### Band gap and density for a set of crystals of space group Cm

Calculations with WC, performed in SIESTA, provide the band gap and density of the 9 crystals of space group Cm gathered in the following table. The mean atomic mass is not a result of the calculations but follows directly from the chemical formula.

\begin{tabular}{lrrr}
\hline
crystal & band gap (eV) & mean atomic mass (u) & density (g/cm³) \\
\hline
Sc2SiGeO7 & 4.484 & 27.51 & 3.83 \\
Y2SiGeO7 & 4.341 & 35.50 & 4.37 \\
La2SiGeO7 & 4.204 & 44.59 & 4.91 \\
Al4In2As3P3 & 1.455 & 54.60 & 3.84 \\
Al6SbAs5 & 1.042 & 54.86 & 3.77 \\
NiPd2Sb4 & 0.000 & 108.37 & 8.68 \\
TaNbSb2 & 0.000 & 129.34 & 10.19 \\
GaIn5Sb2As3P & 0.000 & 95.26 & 5.41 \\
Si5Ge6Pb & 0.000 & 65.28 & 4.68 \\
\hline
\end{tabular}

In most cases, a crystal with a higher mean atomic mass than another has a smaller band gap. When one element is replaced by the next down its group of the periodic table, the band gap falls at each step: Sc2SiGeO7 4.484 eV, Y2SiGeO7 4.341 eV, La2SiGeO7 4.204 eV. It is worth recalling that WC tends to give band gaps smaller than those measured.